**Crystals of four elements: formation energy, mean nearest-neighbour distance, Young's modulus and bulk modulus**

Below are 9 crystals of four elements. For each one, the table shows the formation energy, mean nearest-neighbour distance, Young's modulus and bulk modulus that come out of our PET-OMAD-S calculations in UPET 0.3.1.

```
crystal      structure  formation energy (eV/atom)  mean nearest-neighbour distance (Å)  Young's modulus (GPa)  bulk modulus (GPa)
Zr2HfNbN4         Cmmm                     -1.7694                                2.235                  358.1               259.3
AlInB3N5            Cm                     -0.7338                                1.663                  366.9               258.0
Zr2HfIn3C6          Pm                      0.3778                                2.315                  210.3               173.4
Al3Ga3AsN5          Cm                     -0.7218                                1.948                  202.3               148.8
Zn3Cd3SeS5          Cm                     -0.6866                                2.382                   60.8                64.2
ZnHg3Te2Se2         Cm                     -0.2362                                2.609                   39.6                46.6
BaMg2SbAs         C2/m                     -0.8465                                2.873                   67.4                41.1
Ge4PbTe2Se3        R3m                     -0.2220                                2.811                   31.5                39.0
NaPdPSe4        I4/mcm                     -0.4209                                2.390                   26.1                19.4
```

The mean nearest-neighbour distance runs from 1.663 Å for AlInB3N5 up to 2.873 Å for BaMg2SbAs. The table shows a clear tendency. Crystals whose bulk modulus is higher mostly have a mean nearest-neighbour distance that is smaller. BaMg2SbAs breaks this: its bulk modulus is 41.1 GPa against 19.4 GPa for NaPdPSe4, so it has the higher bulk modulus, yet its mean nearest-neighbour distance of 2.873 Å is larger than the 2.390 Å of NaPdPSe4. Zr2HfNbN4 and AlInB3N5 have almost the same bulk modulus, 259.3 GPa and 258.0 GPa, but their mean nearest-neighbour distance differs clearly: 2.235 Å against 1.663 Å. A calculation like this does not settle whether all these crystals can be made. Some of them exist only on paper.